**Notes on formation energy, volume per atom and minimum optical phonon frequency in crystals of space group I4/mmm that contain germanium**

For each of 10 crystals of space group I4/mmm that contain germanium, the formation energy, volume per atom and minimum optical phonon frequency were calculated with PET-OMAD-S, using UPET 0.3.1, and are entered in the table.

| crystal | formation energy (eV/atom) | volume per atom (Å³) | min. optical phonon at Γ (cm⁻¹) |
|---|---|---|---|
| WGe2 | -0.0316 | 14.9 | 167 |
| W3Ge4 | 0.0026 | 15.0 | 101 |
| W2Ge3 | 0.1327 | 15.0 | 84 |
| TaGe2 | -0.2422 | 15.9 | 153 |
| NbGe2 | -0.3638 | 16.0 | 160 |
| TiGe3 | -0.1686 | 16.4 | 48 |
| CaRh2Ge2 | -0.8358 | 17.5 | 138 |
| MgGe2SeS2 | -0.6132 | 19.5 | -87 |
| Ge3Te2S | -0.1002 | 23.6 | -140 |
| LaScGe | -0.7140 | 24.8 | 75 |

There is a general tendency here for a higher minimum optical phonon frequency to go with a smaller volume per atom. The trend fails for NbGe2 and W3Ge4. Although the minimum optical phonon frequency of NbGe2 is higher (160 cm⁻¹, against 101 cm⁻¹), its volume per atom is larger, at 16.0 Å³ against 15.0 Å³. CaRh2Ge2 and W2Ge3 also go against the trend. CaRh2Ge2 has the higher minimum optical phonon frequency (138 cm⁻¹ against 84 cm⁻¹), yet its volume per atom is larger (17.5 Å³ against 15.0 Å³). Negative values in the phonon table stand for imaginary frequencies. These show that the structure is not stable in this form.